Calculated density of states near the Fermi level, change in volume per atom and distance to the site's neighbours of point defects in crystals that contain copper

The 13 point defects in crystals that contain copper in the table below are compared by their density of states near the Fermi level, change in volume per atom and distance to the site's neighbours, which were computed with VASP at the PBEsol level.

```
crystal     crystal structure                      defect  DOS within 0.4 eV of the Fermi level (states/eV per atom)  change in volume (%)  mean distance to neighbours (Å)
Ba2LaCu3O7               Pmmm                     14.3% N                                                        0.4                 1.195                           1.9119
CaCuO2                 P4/mmm  Na-doped, cell of 32 atoms                                                        0.2                -0.487                           2.5506
CoCu2                  I4/mmm                      25% Fe                                                        0.8                -0.087                           2.4950
CuAg2Sn                  Pmmn                    12.5% In                                                        0.3                -0.309                           2.8712
Li4CuAgBi2                R3m                      25% Sn                                                        0.1                -2.862                           2.9659
Al3CoCuIr                P4mm  Ga-doped, cell of 24 atoms                                                        0.3                 0.135                           2.5853
Al5CuAg4                P-6m2                    8.33% Cd                                                        0.3                 1.187                           2.8836
ZnCuO2                   P3m1   N-doped, cell of 36 atoms                                                        0.7                -0.346                           1.8698
Ni3Cu3Sn2               P-6m2                    16.7% Ag                                                        0.5                 2.768                           2.6943
Al3Cu2Ir                 Cmmm  Ge-doped, cell of 24 atoms                                                        0.3                 0.702                           2.7702
Cu3Sn                P6_3/mmc                    5.56% Pt                                                        0.3                 1.098                           2.7278
Al3Cu2                 I4/mmm  Cd-doped, cell of 25 atoms                                                        0.3                 1.452                           2.8275
TiAlCu2               Heusler                       25% V                                                        0.6                -0.868                           2.5661
```

The two ends of the range of density of states near the Fermi level are CoCu2 with 25% Fe, with the highest density of states near the Fermi level of 0.8 states/eV per atom, and Li4CuAgBi2 with 25% Sn, with the lowest density of states near the Fermi level of 0.1 states/eV per atom. There is a tendency in the table for a larger distance to the site's neighbours to go together with a lower density of states near the Fermi level, even if not every crystal fits it. CuAg2Sn with 12.5% In does not follow this trend, however: its distance to the site's neighbours is larger than that of Na-doped CaCuO2 (2.8712 Å against 2.5506 Å), yet its density of states near the Fermi level, 0.3 states/eV per atom, is higher than the 0.2 states/eV per atom of Na-doped CaCuO2. Likewise, when TiAlCu2 with 25% V is compared with Ba2LaCu3O7 with 14.3% N, the distance to the site's neighbours is larger for TiAlCu2 with 25% V (2.5661 Å rather than 1.9119 Å), and yet its density of states near the Fermi level is higher (0.6 states/eV per atom rather than 0.4 states/eV per atom).